We ran r2SCAN calculations in VASP 6.6.1 on 17 crystals of space group I4mm that contain oxygen, and the table shows the resulting density and band gap.

```
crystal    density (g/cm³)  band gap (eV)
WSiO5                  4.7           2.01
SrTi2PbO6              6.6           2.35
Sr3HfGeO7              6.4           3.33
CeZnCuO4               6.6           0.00
BaLaInO4               6.7           3.16
CeCdCuO4               7.2           0.00
CdCu2WO4               6.4           0.62
Ba3HfGeO7              7.3           2.99
ReW3O12                7.0           0.00
RbKNb2O6               5.0           1.96
Ca3HfGeO7              5.3           3.59
Ca3HfMoO7              5.3           0.00
SrLaCuO4               6.4           0.00
NbWO5                  4.6           0.00
RbYTiO4                4.3           2.87
IrWO5                  6.3           0.00
SrLaInO4               6.3           3.26
```

A clean trend appears in the series Ca3HfGeO7 3.59 eV, Sr3HfGeO7 3.33 eV, Ba3HfGeO7 2.99 eV: as one element is exchanged for the next one down its group, the band gap goes down at each step. In this table the band gap and the density show no clear relation to each other.